**Calculated formation energy, shear modulus, elastic constant C44 and bulk modulus for crystals that contain germanium**

Below are the formation energy, shear modulus, elastic constant C44 and bulk modulus of 14 crystals that contain germanium. None of these values is measured: each was calculated with LDA, using SIESTA 5.4.2. Bear in mind that these calculations say nothing about whether every crystal here can be synthesised. Some are known only as computed structures.

\begin{tabular}{lrrrrr}
\hline
crystal & structure & formation energy (eV/atom) & shear modulus (GPa) & C44 (GPa) & bulk modulus (GPa) \\
\hline
GeSnSe2S2 & P3m1 & -0.37 & 23 & 15.09 & 50 \\
CdAg2GeTe4 & I-42m & -0.01 & 13 & 18.57 & 52 \\
TaNbGe2 & P4/mmm & -0.04 & 65 & 27.98 & 166 \\
Ge3Pb & P-4m2 & 0.19 & 29 & 37.20 & 55 \\
CoGe2 & fluorite & -0.17 & 42 & 42.91 & 149 \\
SiGe4Sn3 & P-43m & 0.05 & 37 & 46.71 & 60 \\
Si6GeSn & R3m & 0.07 & 53 & 48.78 & 83 \\
Li2AgGe & Heusler & -0.30 & 28 & 63.15 & 66 \\
ZnGeN2 & R3m & -0.44 & 80 & 71.93 & 172 \\
SiGeSn2O8 & I-4m2 & -2.06 & 78 & 76.47 & 202 \\
Ge2SeS & R-3m & -0.35 & 53 & 77.46 & 73 \\
Ge3C & P-4m2 & 0.56 & 68 & 84.78 & 101 \\
ScNbSiGeO8 & I-4m2 & -2.98 & 96 & 96.13 & 228 \\
CoGe & P2\_13 & -0.29 & 94 & 102.80 & 194 \\
\hline
\end{tabular}

On the whole, the shear modulus is higher where the bulk modulus is higher. Compare CoGe2 with Si6GeSn: CoGe2 has the higher bulk modulus (149 GPa against 83 GPa) but the lower shear modulus (42 GPa against 53 GPa). The bulk modulus ranges from 50 GPa for GeSnSe2S2 to 228 GPa for ScNbSiGeO8.